**Films with (11-20) faces that contain phosphorus: calculated band gap, ionisation energy and electron affinity**

I ran vdW-DF-cx calculations in SIESTA for 7 films with (11-20) faces that contain phosphorus, and the table gives the resulting band gap, ionisation energy and electron affinity. The structures were not relaxed in these runs, as that had already been done with PBEsol.

| crystal | crystal structure | film | band gap (eV) | ionisation energy (eV) | electron affinity (eV) |
|---|---|---|---|---|---|
| Al3As2P(11-20) | P3m1 | 4.0 Å | 2.06 | 5.652 | 3.590 |
| Ga2PN(11-20) | R3m | 3.5 Å | 2.45 | 5.570 | 3.120 |
| AlGa4P5(11-20) | R3m | 3.8 Å | 1.89 | 5.514 | 3.623 |
| Al2AsP(11-20) | R3m | 11.8 Å | 1.06 | 5.389 | 4.329 |
| B2PN(11-20) | R3m | 7.2 Å | 0.17 | 5.060 | 4.894 |
| In5SbP4(11-20) | R3m | 6.4 Å | 0.49 | 4.975 | 4.482 |
| Mg3P2(11-20) | P-3m1 | 8.3 Å | 1.04 | 4.215 | 3.177 |

Crystals with a higher ionisation energy mostly had a larger band gap as well. B2PN(11-20) and Mg3P2(11-20) did not fit this. The ionisation energy of B2PN(11-20) was higher (5.060 eV against 4.215 eV), but its band gap was smaller, 0.17 eV against 1.04 eV. The 3 crystals that contain aluminium had a mean ionisation energy of 5.518 eV, against 4.955 eV for the rest.